Density and volume per atom of crystals that contain aluminium

Below are 7 crystals that contain aluminium. The density and volume per atom in the table come from PBEsol+D3(BJ)+ATM calculations run in GPAW 26.7.0.

<table>
<tr><th>crystal</th><th>structure</th><th>density (g/cm³)</th><th>volume per atom (Å³)</th></tr>
<tr><td>TiAl3</td><td>Pmm2</td><td>3.5</td><td>15.3</td></tr>
<tr><td>TiAl3</td><td>Cu3Au type</td><td>3.6</td><td>14.9</td></tr>
<tr><td>MgAl2Ge2</td><td>P-3m1</td><td>3.9</td><td>18.9</td></tr>
<tr><td>Ti3Al</td><td>P-6m2</td><td>4.4</td><td>16.0</td></tr>
<tr><td>AlNi</td><td>P4/mmm</td><td>6.2</td><td>11.5</td></tr>
<tr><td>AlCu3</td><td>Fm-3m</td><td>7.7</td><td>11.7</td></tr>
<tr><td>AlCo3</td><td>Cu3Au type</td><td>7.9</td><td>10.8</td></tr>
</table>

The density and the volume per atom tend to move in opposite directions in this table. An exception to this is MgAl2Ge2 compared with TiAl3 (Pmm2). Its density is higher (3.9 g/cm³ against 3.5 g/cm³), and still its volume per atom (18.9 Å³) is larger than that of TiAl3 (Pmm2) (15.3 Å³). The larger volume per atom of MgAl2Ge2 would lower its density, but its mean atomic mass is 44.71 u against 32.20 u for TiAl3 (Pmm2). Density is the ratio of the two quantities, and the mass difference outweighs the volume difference. The volume per atom ranges from 10.8 Å³ for AlCo3 up to 18.9 Å³ for MgAl2Ge2.